This memo covers 8 films with (11-20) faces that contain arsenic. For each one the table gives the band gap and electron affinity, calculated with PBE in Quantum ESPRESSO 7.5.

```json
[
  {"crystal": "Al4SbAs3(11-20)", "crystal structure": "R3m", "film": "6.2 Å", "band gap (eV)": 0.16, "electron affinity (eV)": 4.97},
  {"crystal": "B2SbAs(11-20)", "crystal structure": "R3m", "film": "7.2 Å", "band gap (eV)": 0.38, "electron affinity (eV)": 4.60},
  {"crystal": "In3AsPN(11-20)", "crystal structure": "P3m1", "film": "8.1 Å", "band gap (eV)": 0.56, "electron affinity (eV)": 4.49},
  {"crystal": "Cd2Si2BiAs3(11-20)", "crystal structure": "–", "film": "8 Å, Bi at the surface", "band gap (eV)": 0.24, "electron affinity (eV)": 4.15},
  {"crystal": "Ga3B2SbAs4(11-20)", "crystal structure": "R3m", "film": "7.7 Å", "band gap (eV)": 0.85, "electron affinity (eV)": 4.07},
  {"crystal": "AlIn4As3P2(11-20)", "crystal structure": "R3m", "film": "8.5 Å", "band gap (eV)": 1.11, "electron affinity (eV)": 4.00},
  {"crystal": "AlGa4As5(11-20)", "crystal structure": "R3m", "film": "4.1 Å", "band gap (eV)": 1.64, "electron affinity (eV)": 3.65},
  {"crystal": "Ga2In3As3P2(11-20)", "crystal structure": "R3m", "film": "4.2 Å", "band gap (eV)": 1.69, "electron affinity (eV)": 3.63}
]
```

Ga2In3As3P2(11-20) has the largest band gap in the table, at 1.69 eV, and Al4SbAs3(11-20) the smallest band gap, at 0.16 eV. Sorting the table by electron affinity puts most crystals in roughly the reverse order by band gap, so a larger electron affinity usually means a smaller band gap.

Not every crystal fits. Compared with Cd2Si2BiAs3(11-20), B2SbAs(11-20) has a larger electron affinity (4.60 eV versus 4.15 eV) but a larger band gap (0.38 eV versus 0.24 eV). Mean band gap: 1.39 eV for the 3 crystals that contain gallium, 0.49 eV for the others.